## Notes on crystals that contain germanium: density of states near the Fermi level, formation energy, density and volume per atom

Below you find the density of states near the Fermi level, formation energy, density and volume per atom for 12 crystals that contain germanium. The numbers are calculated values. We used PBEsol in Quantum ESPRESSO. Keep in mind that these calculations do not show whether every crystal here can be made. Some of them exist only on paper.

| crystal | DOS within 0.2 eV of the Fermi level (states/eV per atom) | formation energy (eV/atom) | density (g/cm³) | volume per atom (Å³) |
|---|---|---|---|---|
| ZnCo2Ge (Heusler) | 0.650 | -0.1705 | 9.43 | 11.263 |
| Cd2Ge2I3N3 (R3) | 0.227 | 0.1052 | 5.65 | 23.320 |
| ZrNbSiGe (Pmmm) | 0.495 | -0.4725 | 6.97 | 16.956 |
| Cr3Ge (Cmmm) | 0.875 | 0.1703 | 7.88 | 12.045 |
| TaSi2Ge2C (Imm2) | 0.326 | 0.2697 | 6.24 | 17.486 |
| ZnGeAsP (P3m1) | 0.110 | -0.1126 | 4.79 | 21.160 |
| Ti2VSi4Ge2 (C222) | 0.351 | -0.5520 | 5.37 | 13.886 |
| Hf2GeO3 (P-6m2) | 0.596 | -2.0635 | 10.07 | 13.125 |
| NiRuGe4 (R-3m) | 0.481 | -0.1539 | 7.84 | 15.905 |
| GeSn4C (P3m1) | 0.264 | 0.5259 | 5.96 | 26.001 |
| CoNi2PdGe4 (Pm) | 0.314 | -0.3669 | 8.72 | 13.641 |
| TiGe2 (Fddd) | 0.356 | -0.5243 | 6.90 | 15.489 |

Of all crystals here, GeSn4C has the largest volume per atom: 26.001 Å³. ZnCo2Ge has the smallest volume per atom: 11.263 Å³. Compare the volume per atom with the density of states near the Fermi level. On the whole, a larger volume per atom comes with a lower density of states near the Fermi level. The tendency does not always hold. For ZrNbSiGe the volume per atom is 16.956 Å³, for CoNi2PdGe4 it is 13.641 Å³. The density of states near the Fermi level of ZrNbSiGe is 0.495 states/eV per atom, which is higher than the 0.314 states/eV per atom of CoNi2PdGe4.